Collected here are the band gap, electron affinity and ionisation energy of 11 films that contain gallium. None of the values is taken from experiment, since each was obtained in a PBEsol calculation with GPAW 26.7.0.

| crystal | crystal structure | film | band gap (eV) | electron affinity (eV) | ionisation energy (eV) |
|---|---|---|---|---|---|
| GaAlSb2(11-20) | R3m | 10.9 Å | 0.45 | 4.25 | 4.7 |
| AlGa2BAs4(11-20) | P3m1 | 9.6 Å | 0.84 | 4.18 | 5.0 |
| GaInAsN(11-20) | R3m | 3.6 Å | 1.46 | 3.68 | 5.1 |
| GaAlAs2(110) | I-42d | 10.0 Å | 0.68 | 4.47 | 5.2 |
| Ga2GeS(110) | I-42d | 4.0 Å | 1.43 | 3.79 | 5.2 |
| AlGa2SbAs2(100) | Pmn2_1 | 4.1 Å | 1.46 | 3.77 | 5.2 |
| GaCuSeS(11-20) | P3m1 | 5.8 Å | 0.69 | 4.55 | 5.2 |
| Al2GaAs3(100) | Imm2 | 8.0 Å | 1.02 | 4.25 | 5.3 |
| AlGaSbAs(11-20) | P3m1 | 4.2 Å | 1.60 | 3.80 | 5.4 |
| Ga3InP4(010) | Cm | 3.9 Å | 1.85 | 3.64 | 5.5 |
| GaAlN2(11-20) | R3m | 7.8 Å | 1.95 | 3.74 | 5.7 |

On the whole, the electron affinity is smaller where the band gap is larger, even if not every pair of crystals follows this pattern. One pair that departs from this trend is GaCuSeS(11-20) and GaAlSb2(11-20). Although the band gap of GaCuSeS(11-20) is larger (0.69 eV compared with 0.45 eV), its electron affinity of 4.55 eV is larger than the 4.25 eV found for GaAlSb2(11-20). Of all the crystals listed, GaCuSeS(11-20) shows the largest electron affinity (4.55 eV) and Ga3InP4(010) the smallest (3.64 eV).